# The densities of states near the Fermi level of crystals of two elements from calculation

The following table gives 15 crystals of two elements together with their densities of states near the Fermi level, as obtained from HSE06 calculations run in the unnamed plane-wave code. Before these calculations, the structures had been relaxed with another method, r2SCAN. The mean atomic mass, by contrast, is not a result of the calculations. It can be found from the formula.

| crystal | structure | mean atomic mass (u) | DOS within 0.2 eV of the Fermi level (states/eV per atom) |
|---|---|---|---|
| Pt2Ge | P-62m | 154 | 0.2 |
| TaSi2 | P6_422 | 79 | 0.3 |
| Zn2Al7 | P-31m | 36 | 0.3 |
| Ni3Si | Cu3Au type | 51 | 0.3 |
| V3Co | Pm-3n | 53 | 0.3 |
| TiAl3 | Pmmm | 32 | 0.4 |
| AuSn4 | Ccce | 134 | 0.4 |
| TiMo8 | I4/mmm | 91 | 0.4 |
| Pd2Te3 | R-3 | 119 | 0.5 |
| AlRu5 | P-6m2 | 89 | 0.6 |
| CoMo2 | I4/mcm | 84 | 0.8 |
| Ag2Pd7 | P-31m | 107 | 0.9 |
| V7Cu | Im-3m | 53 | 1.0 |
| AlRu7 | Fm-3m | 92 | 1.0 |
| V7Ru | Im-3m | 57 | 1.1 |

V7Ru stands out with the highest density of states near the Fermi level in the table (1.1 states/eV per atom), while the lowest density of states near the Fermi level belongs to Pt2Ge (0.2 states/eV per atom). If you compare the density of states near the Fermi level with the mean atomic mass crystal by crystal, no clear trend appears. Averaged over the 3 crystals that contain ruthenium, the density of states near the Fermi level is 0.9 states/eV per atom. For the remaining crystals the average is 0.5 states/eV per atom.